# Computed mean nearest-neighbour distance, formation energy, band gap and effective hole mass for crystals of space group I-42d

For 11 crystals of space group I-42d, the table lists mean nearest-neighbour distance, formation energy, band gap and effective hole mass. These are calculated values, obtained with r2SCAN in the unnamed code.

| crystal | mean nearest-neighbour distance (Å) | formation energy (eV/atom) | band gap (eV) | hole mass (mₑ) |
|---|---|---|---|---|
| NaInS2 | 2.546 | −1.087 | 2.52 | 0.72 |
| MgHgS2 | 2.477 | −0.942 | 1.70 | 0.57 |
| Lu2SnTe | 2.922 | −0.564 | 0.55 | 0.54 |
| NaAlTe2 | 2.745 | −0.839 | 2.87 | 0.52 |
| Hf2InPt2Sb | 2.738 | −1.037 | 1.01 | 0.39 |
| LiInTe2 | 2.779 | −0.784 | 1.91 | 0.39 |
| ZnBeTe2 | 2.505 | −0.509 | 2.38 | 0.28 |
| MgHgTe2 | 2.809 | −0.616 | 1.24 | 0.27 |
| AlAuTe2 | 2.668 | −0.348 | 0.73 | 0.18 |
| GaCuTe2 | 2.590 | −0.346 | 0.72 | 0.17 |
| Ga2GeTe | 2.515 | −0.244 | 0.69 | 0.10 |

Of all the crystals here, NaInS2 has the largest effective hole mass (0.72 mₑ) and Ga2GeTe the smallest (0.10 mₑ). If you compare two crystals, the one with the larger effective hole mass usually has the lower formation energy. The trend breaks down for Lu2SnTe and Hf2InPt2Sb. Although Lu2SnTe has the larger effective hole mass of the two (0.54 mₑ and 0.39 mₑ), its formation energy is higher than that of Hf2InPt2Sb (−0.564 eV/atom and −1.037 eV/atom).